Using UPET 0.3.1, I obtained the defect formation energy and outward shift of the neighbours of 8 point defects in crystals that contain potassium at the PET-OMat-S level. These calculated values are listed in the table.

```
crystal    crystal structure                                                                        defect  defect formation energy (eV)  mean outward shift of neighbours (Å)
K2BrCl                P4/mmm                                           Cl-on-Br antisite, cell of 32 atoms                         -0.47                                -0.051
KBi2             cubic Laves                                                  Bi vacancy, cell of 23 atoms                          0.49                                 0.032
KAuCl4                P2_1/c                                    Cl vacancy (site 2 of 4), cell of 23 atoms                          1.69                                 0.075
KInTe2                I4/mcm                                                  Te vacancy, cell of 31 atoms                          1.83                                -0.237
KInBr2                 P-3m1                                            In-on-K antisite, cell of 36 atoms                          2.11                                 0.001
RbKPt4Se6                R3m                                    Pt vacancy (6-fold site), cell of 23 atoms                          2.24                                 0.184
KCl                rock salt                                                   K vacancy, cell of 31 atoms                          3.31                                 0.091
KLiTe                 P4/nmm  Li-on-Te antisite, +1.5% biaxial strain in the (001) plane, cell of 24 atoms                          4.48                                 0.163
```

The defect formation energy ranges from -0.47 eV for the Cl-on-Br antisite in K2BrCl to 4.48 eV for the Li-on-Te antisite in KLiTe. On the whole, the defect formation energy rises with the outward shift of the neighbours: where the outward shift of the neighbours is larger, the defect formation energy is mostly higher too.

The trend breaks down for the Bi vacancy in KBi2 relative to the Te vacancy in KInTe2. Its outward shift of the neighbours is larger, at 0.032 Å against -0.237 Å, but its defect formation energy is lower, at 0.49 eV against 1.83 eV. The comparison of the Cl vacancy in KAuCl4 with the In-on-K antisite in KInBr2 runs against the tendency too: the outward shift of the neighbours is larger for the Cl vacancy in KAuCl4 (0.075 Å) than for the In-on-K antisite in KInBr2 (0.001 Å), but the defect formation energy of the Cl vacancy in KAuCl4 (1.69 eV) is lower than the 2.11 eV I calculate for the In-on-K antisite in KInBr2.

Each defect is treated as neutral, and atoms exchanged in forming it are referred to the pure elements.